We have now calculated the defect formation energy, maximum shift of a host atom and outward shift of the neighbours for 8 point defects in crystals that contain tungsten, using r2SCAN+D3(BJ) in the unnamed code, and the results are collected in the table.

| crystal | crystal structure | defect | defect formation energy (eV) | max. shift of a host atom (Å) | mean outward shift of neighbours (Å) |
|---|---|---|---|---|---|
| Ta3W4 | R3 | W vacancy (site 2 of 2), cell of 34 atoms | 4.396 | 0.144 | −0.1 |
| W3MoSi8 | P2/m | W vacancy (site 1 of 2), cell of 23 atoms | 3.751 | 0.079 | −0.1 |
| WMoSe2S2 | Pm | S vacancy (site 2 of 4), cell of 23 atoms | 3.639 | 0.075 | 0.0 |
| Ti3Al8W | Amm2 | Al-on-Ti antisite (site 3 of 3), cell of 36 atoms | 1.634 | 0.092 | 0.0 |
| W2Mo2TeS7 | P3m1 | Mo-on-W antisite (next to 6 S), cell of 36 atoms | −0.231 | 0.007 | 0.0 |
| W2MoSeS5 | – | W vacancy (next to 5 S and 1 Se), sheet, cell of 26 atoms | 6.713 | 0.251 | 0.0 |
| NbW3S8 | Pmm2 | W vacancy (site 2 of 3), cell of 23 atoms | 6.586 | 0.113 | 0.0 |
| NbWSe4 | P-6m2 | Nb vacancy, cell of 53 atoms | 4.893 | 0.138 | 0.1 |

The W vacancy in W2MoSeS5 comes out on top for maximum shift of a host atom with 0.251 Å, while the Mo-on-W antisite in W2Mo2TeS7 sits at the bottom with 0.007 Å. Where the maximum shift of a host atom is larger, the defect formation energy is usually higher too. The W vacancy in Ta3W4 and the W vacancy in NbW3S8 go against this. The maximum shift of a host atom of the W vacancy in Ta3W4 is larger (0.144 Å versus 0.113 Å), but its defect formation energy, 4.396 eV, is lower than the 6.586 eV of the W vacancy in NbW3S8. The 3 crystals that contain selenium have a mean maximum shift of a host atom of 0.155 Å, compared with 0.087 Å for the rest. All defects here are neutral. Their energies refer to atoms exchanged with the pure elements.